Change in volume per atom and distance to the site's neighbours across bromine-doped crystals that contain tellurium, as calculated

Using PBE+D3(BJ) as implemented in VASP 6.6.1, we computed the change in volume per atom and distance to the site's neighbours of 12 bromine-doped crystals that contain tellurium, and the table shows them side by side.

| crystal | crystal structure | defect | change in volume (%) | mean distance to neighbours (Å) |
|---|---|---|---|---|
| Te | P3_121 | Br-doped, cell of 27 atoms | -1.198 | 3.020 |
| Hf2TeSe2S | P3m1 | Br-doped, +1.2% biaxial strain in the (0001) plane, cell of 24 atoms | 0.950 | 2.806 |
| Pt2TeSe2S | P3m1 | Br-doped, cell of 24 atoms | 2.676 | 2.705 |
| Hf4TeSe6S | Pm | Br-doped, cell of 24 atoms | 0.085 | 2.784 |
| Sb2TeSe2 | R3m | Br-doped, +2% biaxial strain in the (0001) plane, cell of 35 atoms | -0.065 | 3.043 |
| PdTeSe | P3m1 | Br-doped, cell of 36 atoms | 0.874 | 2.706 |
| TaMoTeS3 | P3m1 | Br-doped, cell of 24 atoms | 2.049 | 2.678 |
| Sb2Te3 | R-3m | Br-doped, cell of 35 atoms | 0.074 | 3.085 |
| RhTe2 | CdI2 type | Br-doped, cell of 27 atoms | -0.235 | 2.636 |
| Mo2TeSe2S | P3m1 | Br-doped, +1.5% biaxial strain in the (0001) plane, cell of 24 atoms | -0.152 | 2.621 |
| MnBi2Te4 | R-3m | Br-doped, cell of 28 atoms | -0.400 | 2.912 |
| Sb2Te2Se | P1 | Br-doped, cell of 30 atoms | 0.259 | 3.170 |

Of all the crystals listed, Br-doped Sb2Te2Se has the largest distance to the site's neighbours (3.170 Å) and Br-doped Mo2TeSe2S the smallest distance to the site's neighbours (2.621 Å). There is no obvious trend linking distance to the site's neighbours to change in volume per atom among these crystals. The 3 crystals that contain antimony have a mean distance to the site's neighbours of 3.099 Å, against 2.763 Å for the rest.